Listed here are bulk modulus, Debye temperature and longitudinal speed of sound for 11 crystals that contain indium. The values were obtained from calculations with PET-OMAD-S in UPET. Some of these crystals exist only on paper, and whether all of them can be made is not shown by calculations of this kind.

```
crystal               bulk modulus (GPa)  elastic Debye temperature (K)  longitudinal speed of sound (km/s)
AlGa4InN6 (P3)                       173                         572.26                                7.06
Ga2In2AsN3 (Cm)                      102                         329.85                                4.94
GaIn3AsN3 (Cm)                        98                         315.59                                4.81
AlGaIn4As2P4 (Cm)                     64                         297.74                                4.79
In2Pt8Sb (P4/mmm)                    194                         238.70                                3.96
Ga3In2Sb2As3 (Imm2)                   52                         235.22                                3.93
AlGaIn2S6 (P1)                        26                         251.41                                3.70
In2SbAs (P-4m2)                       45                         206.09                                3.62
InAs (NiAs type)                      64                         177.77                                3.51
Sc4AlInSb6 (Cm)                       45                         123.45                                3.49
Cs2InAgBr3Cl3 (Cmmm)                  23                         161.90                                2.86
```

In2Pt8Sb shows the highest bulk modulus of the table and Cs2InAgBr3Cl3 the lowest. Crystals with a higher bulk modulus mostly have a higher longitudinal speed of sound as well. One exception is given by In2Pt8Sb and Ga2In2AsN3, with values of bulk modulus of 194 GPa and 102 GPa and values of longitudinal speed of sound of 3.96 km/s and 4.94 km/s. Here the crystal with the higher bulk modulus, In2Pt8Sb, has the lower longitudinal speed of sound. A second departure is seen between InAs and AlGaIn2S6. The bulk modulus is higher for InAs (64 GPa) than for AlGaIn2S6 (26 GPa), whereas the longitudinal speed of sound is lower for InAs (3.51 km/s) than for AlGaIn2S6 (3.70 km/s). The mean bulk modulus is 124 GPa for the 3 crystals that contain nitrogen and 64 GPa for all others.